Crystals of space group P4/mmm: maximum zone-centre phonon frequency without LO shift and elastic constant C11

9 crystals of space group P4/mmm. Columns: maximum zone-centre phonon frequency without LO shift and elastic constant C11. Values calculated with PBEsol, run in the unnamed code.

\begin{tabular}{lrr}
\hline
crystal & max. phonon at Γ, no LO shift (cm⁻¹) & C11 (GPa) \\
\hline
AlInPt6 & 252.4 & 314 \\
Al3Ni2Rh & 376.5 & 268 \\
TaRh & 199.7 & 428 \\
TaIr & 178.9 & 490 \\
Ba2NbGaO6 & 689.5 & 314 \\
TaPt & 162.3 & 504 \\
Al3RhIr2 & 428.1 & 372 \\
AlInIr6 & 283.6 & 367 \\
Al3Cu2Rh & 351.4 & 157 \\
\hline
\end{tabular}

Ba2NbGaO6 has the highest maximum zone-centre phonon frequency without LO shift in the table, 689.5 cm⁻¹. TaPt has the lowest, 162.3 cm⁻¹. Crystals with a higher elastic constant C11 mostly have a lower maximum zone-centre phonon frequency without LO shift.

Exception: Ba2NbGaO6 has the higher elastic constant C11 (314 GPa vs 157 GPa for Al3Cu2Rh), but its maximum zone-centre phonon frequency without LO shift is higher (689.5 cm⁻¹ vs 351.4 cm⁻¹). The 3 crystals that contain tantalum average 180.3 cm⁻¹ in maximum zone-centre phonon frequency without LO shift. The others average 396.9 cm⁻¹.